This table collects the density and volume per atom of 13 crystals of three elements. The values come from PBE calculations carried out in VASP. With PBE, volumes are usually a little too large, which makes densities a little too low.

```
crystal   structure  density (g/cm³)  volume per atom (Å³)
MgNb2O4       P-6m2             5.03                  12.9
MgSi4N        F-43m             2.86                  14.6
YIn3N4         P3m1             6.10                  16.6
SnBi2O4      spinel             7.70                  18.5
GaAgP        P4/nmm             5.95                  19.4
PrCuAs2        I4mm             6.71                  21.9
Mg5ZrN2       F-43m             2.23                  22.4
MgCd2Se3     P6/mmm             5.97                  22.5
ScGaS        P4/mmm             3.41                  23.8
SnPb3S4          P1             6.74                  26.7
InSb2As3       P3m1             5.94                  27.2
Mg3BiSb        P4mm             4.52                  29.6
ScSb3S         P4mm             4.54                  32.4
```

The density ranges from 2.23 g/cm³ for Mg5ZrN2 to 7.70 g/cm³ for SnBi2O4. No clear relation between density and volume per atom is apparent in this table. Density is the mean atomic mass divided by the volume per atom. With the mass in u and the volume in Å³, the quotient times 1.6605 gives g/cm³. Dividing the table by whether the crystals contain nitrogen gives 3 crystals with a mean density of 3.73 g/cm³ and a remainder with a mean of 5.65 g/cm³.